For 13 crystals that contain germanium I computed the minimum direct gaps with PBE in GPAW 26.7.0 with local orbitals, and the results are collected in the table below. These calculations start from structures that had already been relaxed with PBEsol. The mean atomic mass in the table is not a calculated result but follows directly from the formula.

```
crystal             mean atomic mass (u)  minimum direct gap (eV)
SiGe2SnO8 (Pmmm)                    35.0                     1.35
Ge2SnN4 (Pm)                        45.7                     1.06
HfSi2GeO8 (I-4m2)                   36.3                     1.41
Si3GeO8 (C2)                        23.7                     4.90
HfTiSiGeO8 (I-4m2)                  37.9                     2.68
TiGeO4 (Cmmm)                       30.7                     1.14
Zn2GePbO6 (R3)                      50.7                     0.33
Si3GeO8 (Cmmm)                      23.7                     3.68
SiGeO4 (Cmmm)                       27.5                     2.85
Si6GeSn (Pm)                        45.0                     0.38
Si2GeN4 (P2_1/m)                    26.4                     3.84
Si3GeSn2N8 (Pm)                     36.2                     2.06
Ge2SiN4 (Pm)                        32.8                     2.98
```

Si3GeO8 (C2) has the largest minimum direct gap in the table at 4.90 eV, while Zn2GePbO6 has the smallest at 0.33 eV. Crystals with a larger minimum direct gap tend to have a lower mean atomic mass, though the trend is not strict. This does not hold for HfTiSiGeO8 and TiGeO4: the minimum direct gap of HfTiSiGeO8 is larger (2.68 eV compared with 1.14 eV), but its mean atomic mass is higher, 37.9 u against 30.7 u.

Calculations like these do not tell us whether all of these crystals can actually be made, and some of them exist only on paper.